# Crystals that contain phosphorus: mean nearest-neighbour distances

CP2K was used with rev-vdW-DF2 to calculate the mean nearest-neighbour distances of the 9 crystals that contain phosphorus tabulated below. Mean atomic masses are included for reference and are derived from the formulae, not from the calculations.

```
crystal    structure  mean atomic mass (u)  mean nearest-neighbour distance (Å)
Ba8Bi2AsP       Amm2                 135.2                                 3.45
Y2Pt2SbP         R3m                 120.1                                 2.72
AlIn2Bi2P      I-4m2                 117.6                                 2.71
In3AsP2        I-4m2                  80.2                                 2.60
NbWAsP3           Cm                  74.1                                 2.47
Ga2InAsP2       P3m1                  65.2                                 2.45
NbPF           P-6m2                  47.6                                 2.43
MgSiP2         I-42d                  28.6                                 2.33
Li2Mg2AsP      P-4m2                  28.1                                 2.63
```

Across the set, mean nearest-neighbour distance ranges from 2.33 Å for MgSiP2 to 3.45 Å for Ba8Bi2AsP. As a rule, though not without exception, a larger mean nearest-neighbour distance is accompanied by a higher mean atomic mass in this set. Li2Mg2AsP and Ga2InAsP2 go against this tendency. The mean nearest-neighbour distance of Li2Mg2AsP is larger (2.63 Å compared with 2.45 Å), but its mean atomic mass, at 28.1 u, is lower than the 65.2 u of Ga2InAsP2. For In3AsP2 and Li2Mg2AsP, the mean nearest-neighbour distance is much the same, 2.60 Å as against 2.63 Å. The mean atomic mass is not: 80.2 u for In3AsP2 and 28.1 u for Li2Mg2AsP.